## Films with (11-20) faces: ionisation energy, band gap and electron affinity

Each row holds one of 10 films with (11-20) faces, with its ionisation energy, band gap and electron affinity as calculated by LDA in CP2K. A prior relaxation with HSE06 provides the crystal structures for these calculations.

```
crystal             crystal structure    film  ionisation energy (eV)  band gap (eV)  electron affinity (eV)
ZrZnN2(11-20)                    P3m1   8.2 Å                    4.74           2.11                     2.6
Zn2Cd3Te3S2(11-20)                R3m   4.3 Å                    5.82           2.24                     3.6
SnPb3O6(11-20)                    R-3   5.9 Å                    5.52           1.42                     4.1
InBiO3(11-20)                     R3c  11.7 Å                    6.46           2.35                     4.1
Zn3HgS4(11-20)                   P3m1   5.8 Å                    6.17           2.01                     4.2
Al2Ga3SbP4(11-20)                 R3m   7.9 Å                    5.28           0.95                     4.3
Mg2ZnCdO4(11-20)                 P3m1   6.7 Å                    5.87           1.51                     4.4
MgTe(11-20)                 NiAs type  10.5 Å                    5.75           0.78                     5.0
Ga4InP5(11-20)                    R3m   5.9 Å                    5.56           0.46                     5.1
Y2ZnNiO6(11-20)                   R-3   5.4 Å                    6.40           0.39                     6.0
```

The electron affinity ranges from 2.6 eV for ZrZnN2(11-20) to 6.0 eV for Y2ZnNiO6(11-20). As a rule, though not without exceptions, the electron affinity is smaller where the band gap is larger. InBiO3(11-20) breaks the pattern relative to ZrZnN2(11-20). Its band gap is larger (2.35 eV against 2.11 eV), while its electron affinity is larger (4.1 eV against 2.6 eV).